## Table of volume per atom and maximum atomic spin moment: crystals that contain germanium

I computed the volume per atom and maximum atomic spin moment for 12 crystals that contain germanium with PBE, using the unnamed code, and collect the results in the following table.

```
crystal        structure  volume per atom (Å³)  max. spin moment of an atom (μB)
Cu4SiGeSn2O12         R3                  10.4                              0.67
MnCo2Ge          Heusler                  11.8                              2.97
Mn3Cr3Ge2          P-6m2                  12.2                              1.62
Mn2Fe4HgGe          R-3m                  12.8                              2.05
Ti3Co3SiGe2        P-62c                  13.5                              0.17
NbFe6Ge6          P6/mmm                  13.6                              1.99
V4Co2Ni2Si3Ge       Fmm2                  13.7                              0.46
TiCoGe             P-62m                  13.8                              0.24
VZn2Ge            P4/mmm                  14.5                              0.87
TiPd6Si3Ge3         P3m1                  15.9                              0.59
TiAgGe             P-62m                  17.0                              0.43
FeCu2GeS4          I-42m                  18.8                              2.99
```

The maximum atomic spin moment ranges from 0.17 μB for Ti3Co3SiGe2 up to 2.99 μB for FeCu2GeS4. Sorting the crystals by maximum atomic spin moment does not bring their volume per atom into any recognisable order. For MnCo2Ge the maximum atomic spin moment is 2.97 μB, for FeCu2GeS4 it is 2.99 μB, nearly the same value. The volume per atom, in contrast, is 11.8 Å³ for MnCo2Ge and 18.8 Å³ for FeCu2GeS4.